## Bulk modulus and longitudinal speed of sound of crystals of space group Cmcm

The bulk modulus and longitudinal speed of sound in this table come from MACE-MPA-0+D3(BJ) calculations in MACE and cover 11 crystals of space group Cmcm. The mean atomic mass needs no calculation and follows directly from each formula.

| crystal | bulk modulus (GPa) | longitudinal speed of sound (km/s) | mean atomic mass (u) |
|---|---|---|---|
| CsAgO | 24.03 | 2.6 | 86 |
| CuAgSe | 43.53 | 3.0 | 83 |
| CuAgS | 39.03 | 2.9 | 68 |
| BaSrHf2O6 | 160.79 | 6.0 | 68 |
| SiPbO3 | 122.78 | 5.2 | 57 |
| BaSrZr2O6 | 150.50 | 6.7 | 50 |
| LiAgS | 29.88 | 3.2 | 49 |
| SrAgPO4 | 85.21 | 4.9 | 41 |
| Ge3N2O3 | 153.28 | 6.9 | 37 |
| CaAgPO4 | 96.99 | 5.8 | 35 |
| MgAgPO4 | 113.01 | 5.9 | 32 |

Bulk modulus ranges from 24.03 GPa for CsAgO up to 160.79 GPa for BaSrHf2O6. As a rule, the higher the longitudinal speed of sound, the higher the bulk modulus, although the trend is not strict. BaSrZr2O6 does not fit the trend. Compared with BaSrHf2O6, its longitudinal speed of sound is higher (6.7 km/s against 6.0 km/s), while its bulk modulus is lower (150.50 GPa against 160.79 GPa). Of the entries, 7 contain silver. Their mean bulk modulus is 61.67 GPa, while the other crystals come to 146.84 GPa. MgAgPO4 113.01 GPa, CaAgPO4 96.99 GPa, SrAgPO4 85.21 GPa: replacing one element by heavier members of its group lowers the bulk modulus at every step.